**Crystals that contain silver, formation energy, density of states near the Fermi level and mean nearest-neighbour distance**

Below are the formation energy, density of states near the Fermi level and mean nearest-neighbour distance of 8 crystals that contain silver. All values were calculated with PBEsol, using VASP.

```
crystal,structure,formation energy (eV/atom),DOS within 0.2 eV of the Fermi level (states/eV per atom),mean nearest-neighbour distance (Å)
In3Ag,Cmmm,0.046,0.39,3.14
BaLaAg4,F-43m,-0.114,0.84,3.07
NiAg5Sn2,Pmm2,-0.010,0.34,2.80
TaAg,P4/nmm,0.263,0.82,2.78
InCuAg,P3m1,0.147,0.32,2.69
NaAg4P2,R-3m,-0.010,0.28,2.63
AlCoAg2,P3m1,0.039,0.65,2.56
AlAg2Ru2As,P4mm,0.032,0.92,2.51
```

The highest formation energy belongs to TaAg (0.263 eV/atom), the lowest formation energy to BaLaAg4 (−0.114 eV/atom). Sorting by the formation energy does not give any clear pattern in the mean nearest-neighbour distance.